**Mean nearest-neighbour distance and density for a set of crystals that contain hafnium**

The table below lists the mean nearest-neighbour distance and density of 11 crystals that contain hafnium, as calculated with MACE-MPA-0+D3(BJ) in MACE 0.3.16. The column of mean atomic masses was derived from the formulas, not from the calculations.

| crystal | structure | mean nearest-neighbour distance (Å) | mean atomic mass (u) | density (g/cm³) |
|---|---|---|---|---|
| Mg4HfTiO8 | P222_1 | 1.98 | 32.3 | 4.74 |
| HfSi4GeN8 | Pm | 1.75 | 34.0 | 4.84 |
| HfTi3O8 | C222 | 1.95 | 37.5 | 5.11 |
| ZrHfTi2O8 | Cm | 1.98 | 41.1 | 5.27 |
| Zr2HfTiO8 | Amm2 | 2.01 | 44.7 | 6.71 |
| Ce2HfO6 | P-3m1 | 2.25 | 61.6 | 8.21 |
| Ba2HfPbO6 | P4/mmm | 2.27 | 75.6 | 8.20 |
| Hf3N2O3 | Cmcm | 2.08 | 76.4 | 9.10 |
| HfPbO3 | Cmcm | 2.19 | 86.7 | 10.30 |
| ZrHf2Se6 | P-31m | 2.67 | 102.4 | 7.06 |
| HfTeSe | P2/m | 2.74 | 128.4 | 7.90 |

The largest mean nearest-neighbour distance in the table is found for HfTeSe, at 2.74 Å, and the smallest mean nearest-neighbour distance for HfSi4GeN8, at 1.75 Å. As a rule, though not without exceptions, the mean nearest-neighbour distance is larger for those crystals whose mean atomic mass is higher. If Hf3N2O3 is compared with Ce2HfO6, the tendency is seen to be reversed. The mean atomic mass of Hf3N2O3 (76.4 u) is higher than that of Ce2HfO6 (61.6 u), whereas its mean nearest-neighbour distance (2.08 Å) is smaller than that of Ce2HfO6 (2.25 Å).